Below are 10 crystals that contain arsenic with their density, volume per atom and formation energy. The values come from PBEsol calculations run in Quantum ESPRESSO.

```
crystal            density (g/cm³)  volume per atom (Å³)  formation energy (eV/atom)
Nb2AsP (Cc)                   7.41                16.350                      −0.918
Ga4SbAs2P (Cm)                5.16                23.403                      −0.252
GaTlAsP (Pmm2)                6.37                24.779                      −0.049
Al4SbAs2P (R3m)               3.59                23.707                      −0.351
Al2In2SbAs3 (Pm)              4.89                26.760                      −0.222
CdAs (Pbca)                   6.64                23.419                      −0.039
Ta2SbAsO8 (P1)                7.30                13.007                      −2.180
Al2Ga2AsP3 (Fmm2)             3.59                20.863                      −0.456
Li2SbAsO6 (R3)                4.85                10.487                      −1.657
SrNi2As2 (P4/nmm)             7.01                16.809                      −0.673
```

Crystals with a higher formation energy tend to have a larger volume per atom as well. Compare CdAs with Al2In2SbAs3. With −0.039 eV/atom against −0.222 eV/atom, CdAs has the higher formation energy. Its volume per atom, however, is smaller, at 23.419 Å³ against 26.760 Å³. Of the crystals listed, 3 contain aluminium. Their mean volume per atom is 23.777 Å³, while the remaining crystals average 18.322 Å³.